## Calculated formation energy, band gap, maximum zone-centre phonon frequency without LO shift and mean nearest-neighbour distance for a set of crystals that contain oxygen

For each of 9 crystals that contain oxygen, we calculated the formation energy, band gap, maximum zone-centre phonon frequency without LO shift and mean nearest-neighbour distance with PBE, using VASP 6.6.1.

\begin{tabular}{lrrrrr}
\hline
crystal & structure & formation energy (eV/atom) & band gap (eV) & max. phonon at Γ, no LO shift (cm⁻¹) & mean nearest-neighbour distance (Å) \\
\hline
CsLuS2O8 & C2/m & -2.14 & 5.595 & 1209.91 & 1.69 \\
Ge2SnO6 & C222 & -1.46 & 2.378 & 968.76 & 1.77 \\
HfSiGe2O8 & P2 & -2.28 & 2.766 & 801.26 & 1.84 \\
ZrO2 & rutile & -3.42 & 3.552 & 748.84 & 2.12 \\
BaHf2SnO6 & P4/mmm & -2.91 & 3.139 & 741.06 & 2.25 \\
CuRhO2 & R-3m & -0.65 & 0.651 & 654.63 & 1.91 \\
Li2CuO2 & Immm & -1.41 & 0.000 & 598.23 & 1.96 \\
CuO & P4\_2/mmc & -0.60 & 0.000 & 525.35 & 1.96 \\
TaPbO3 & cubic perovskite & -2.05 & 0.000 & 523.17 & 2.21 \\
\hline
\end{tabular}

There is a general trend for the band gap and the maximum zone-centre phonon frequency without LO shift to rise together, although it does not hold for every crystal. Compare ZrO2 and Ge2SnO6. The band gap of ZrO2 (3.552 eV) is larger than that of Ge2SnO6 (2.378 eV), but the maximum zone-centre phonon frequency without LO shift of ZrO2 (748.84 cm⁻¹) is lower than that of Ge2SnO6 (968.76 cm⁻¹).